Results for crystals that contain hydrogen: Young's modulus and elastic constant C44

This table holds calculated values of the Young's modulus and elastic constant C44 for 13 crystals that contain hydrogen, obtained with MACE-MPA-0 in MACE 0.3.16.

\begin{tabular}{lrr}
\hline
crystal & Young's modulus (GPa) & C44 (GPa) \\
\hline
Cs2PtH6 (Fm-3m) & 20.76 & 7.6 \\
Rb2PtH6 (Fm-3m) & 19.84 & 8.1 \\
RbH (rock salt) & 24.70 & 8.5 \\
KH (rock salt) & 29.75 & 10.8 \\
Cs2KScH6 (Fm-3m) & 32.10 & 12.5 \\
Cs2ScInH6 (Fm-3m) & 46.60 & 16.2 \\
Na3PH6O7 (R3) & 49.33 & 20.6 \\
LiCuH2 (P4/mmm) & 99.94 & 29.2 \\
BaGaGeH (P3m1) & 66.73 & 32.2 \\
CrH2 (fluorite) & 175.35 & 64.4 \\
ZrNb2H4 (I4\_1/a) & 172.89 & 65.3 \\
NiH (rock salt) & 161.28 & 75.9 \\
TbH2 (fluorite) & 144.74 & 80.8 \\
\hline
\end{tabular}

The Young's modulus and the elastic constant C44 largely go together: a higher Young's modulus usually comes with a higher elastic constant C44. The tendency does not hold for CrH2 and TbH2. With 175.35 GPa against 144.74 GPa, CrH2 has the higher Young's modulus, yet its elastic constant C44 is lower: 64.4 GPa against 80.8 GPa. The Young's modulus ranges from 19.84 GPa for Rb2PtH6 to 175.35 GPa for CrH2.